A table of formation energy and mean nearest-neighbour distance for crystals that contain antimony

Listed in the table are the formation energy and mean nearest-neighbour distance of 14 crystals that contain antimony, computed with PBEsol using the VASP code. The column with the mean atomic mass follows from the formula alone, not from the calculations.

| crystal | formation energy (eV/atom) | mean nearest-neighbour distance (Å) | mean atomic mass (u) |
|---|---|---|---|
| AlB5Sb6 (Cm) | 0.39 | 2.29 | 68 |
| Mg3Si2GeSb6 (P31m) | 0.11 | 2.62 | 78 |
| Al2GaIn5Sb8 (Cm) | 0.01 | 2.92 | 104 |
| AuSn2Sb2 (Aea2) | -0.02 | 2.88 | 136 |
| TaSbS5 (Cmcm) | -0.04 | 2.35 | 66 |
| Ge2BiSb3Se8 (Pm) | -0.08 | 2.63 | 97 |
| Al4B4SbAsP6 (Imm2) | -0.09 | 2.14 | 33 |
| Al4Ga5InSb10 (Pm) | -0.10 | 2.66 | 89 |
| Al3In3Sb4P2 (P3m1) | -0.14 | 2.57 | 81 |
| Al7InSb3As2P3 (Pm) | -0.27 | 2.45 | 57 |
| NiPd2Sb4 (Cm) | -0.30 | 2.65 | 108 |
| Nb3VFe4Sb4 (P-43m) | -0.37 | 2.53 | 87 |
| BaZnSbF (P4/nmm) | -1.82 | 2.68 | 86 |
| LaSbO3 (R3m) | -2.42 | 2.05 | 62 |

Crystals with a higher mean atomic mass tend to have a larger mean nearest-neighbour distance as well, although the trend is not strict. Not every pair follows this pattern. Compare Ge2BiSb3Se8 and BaZnSbF: Ge2BiSb3Se8 has the higher mean atomic mass, 97 u to 86 u, and still its mean nearest-neighbour distance, 2.63 Å, is smaller than the 2.68 Å of BaZnSbF. Of all the crystals in the table, Al2GaIn5Sb8 has the largest mean nearest-neighbour distance, at 2.92 Å, and LaSbO3 the smallest mean nearest-neighbour distance, at 2.05 Å.